Crystals that contain tin: minimum optical phonon frequency and maximum zone-centre phonon frequency without LO shift

The following table gives the minimum optical phonon frequency and maximum zone-centre phonon frequency without LO shift of 7 crystals that contain tin, as calculated with MACE-MPA-0+D3(BJ) in MACE.

\begin{tabular}{lrrr}
\hline
crystal & structure & min. optical phonon at Γ (cm⁻¹) & max. phonon at Γ, no LO shift (cm⁻¹) \\
\hline
SnPbI6 & R3 & 29 & 150.1 \\
SnSeS & P2/m & 64 & 291.3 \\
PtSnS4 & P-3m1 & 25 & 336.8 \\
ZnSn3O4 & Pmm2 & 62 & 529.5 \\
BaSn2PbO6 & Amm2 & -40 & 663.0 \\
SrAl2SnO6 & R32 & -241 & 776.3 \\
Ca2TiSnO6 & Fm-3m & -230 & 861.1 \\
\hline
\end{tabular}

The highest maximum zone-centre phonon frequency without LO shift in the table was found for Ca2TiSnO6 (861.1 cm⁻¹), the lowest for SnPbI6 (150.1 cm⁻¹). A tendency was apparent for the minimum optical phonon frequency to be lower in crystals whose maximum zone-centre phonon frequency without LO shift was higher. This did not hold for SnSeS and SnPbI6. The maximum zone-centre phonon frequency without LO shift of SnSeS, 291.3 cm⁻¹, exceeded that of SnPbI6, 150.1 cm⁻¹, but the minimum optical phonon frequency of SnSeS was higher, at 64 cm⁻¹ against 29 cm⁻¹. A mean maximum zone-centre phonon frequency without LO shift of 707.5 cm⁻¹ was found for the 4 crystals that contain oxygen, and one of 259.4 cm⁻¹ for the rest.

Imaginary phonon frequencies were recorded in the table as negative values, and they indicated that the structure could not be stable in this form.